PBE calculations in Quantum ESPRESSO 7.5 gave the maximum atomic spin moment and work function listed here for 15 films with (11-20) faces.

\begin{tabular}{lrrrr}
\hline
crystal & crystal structure & film & max. spin moment of an atom (μB) & work function (eV) \\
\hline
NiPt(11-20) & WC type & 5.4 Å & 0.938 & 5.046 \\
CoAg(11-20) & WC type & 5.4 Å & 1.888 & 4.287 \\
FeNi(11-20) & WC type & 5.0 Å & 2.973 & 4.258 \\
Co2Cu5Pt7(11-20) & – & 10 Å, Co at the surface & 2.115 & 4.705 \\
Ni(11-20) & hcp & 6.2 Å & 0.783 & 4.520 \\
NaCrSeS(11-20) & R3m & 3.7 Å & 2.650 & 4.026 \\
CoPt(11-20) & R-3m & 4.1 Å & 2.091 & 4.978 \\
CoRh(11-20) & R-3m & 6.6 Å & 2.081 & 4.435 \\
CrAgSe2(11-20) & R3m & 7.5 Å & 2.864 & 4.850 \\
MgNiO2(11-20) & R-3m & 9.0 Å & 1.537 & 4.093 \\
LiCrSeS(11-20) & R3m & 5.4 Å & 2.824 & 4.555 \\
FeSe(11-20) & NiAs type & 7.7 Å & 3.182 & 5.219 \\
NiCu(11-20) & R-3m & 8.8 Å & 0.513 & 4.535 \\
CrNiTe2(11-20) & – & 8 Å, Te at the surface & 3.062 & 4.584 \\
NiPd(11-20) & WC type & 4.1 Å & 0.962 & 4.675 \\
\hline
\end{tabular}

At 3.182 μB, the maximum atomic spin moment of FeSe(11-20) is the largest in the table. At 0.513 μB, that of NiCu(11-20) is the smallest. The maximum atomic spin moment says little about the work function in this set of crystals. Crystals that contain selenium (4 in the table) average 2.880 μB in maximum atomic spin moment, the rest 1.722 μB.